## Table: density of states near the Fermi level and density for crystals that contain titanium

For this entry we calculated the density of states near the Fermi level and density of 13 crystals that contain titanium, using revTPSS as implemented in VASP 6.6.1.

| crystal | DOS within 0.2 eV of the Fermi level (states/eV per atom) | density (g/cm³) |
|---|---|---|
| TiGaNi2 (Heusler) | 0.8 | 8.0 |
| TiSi2 (I4/mmm) | 0.7 | 4.2 |
| HfTiMo2CN3 (P3m1) | 0.7 | 9.3 |
| Ti3Al5 (P4/mmm) | 0.6 | 3.7 |
| TiNi2Sn (Heusler) | 0.6 | 8.6 |
| NaTiS2 (R-3m) | 0.6 | 3.1 |
| ZrTiSiGe (Pmmm) | 0.5 | 6.0 |
| TiBiO3 (cubic perovskite) | 0.5 | 8.3 |
| Ti2WSi2 (P4/mbm) | 0.4 | 7.7 |
| ZrTiCN (P4/mmm) | 0.3 | 6.1 |
| Ti2TaSi4Ge2 (C222) | 0.3 | 6.9 |
| TiOs (CsCl type) | 0.2 | 13.7 |
| TiC (P6_3mc) | 0.1 | 4.2 |

The density of states near the Fermi level ranges from 0.1 states/eV per atom for TiC up to 0.8 states/eV per atom for TiGaNi2. Knowing the density of a crystal here does not tell you much about its density of states near the Fermi level.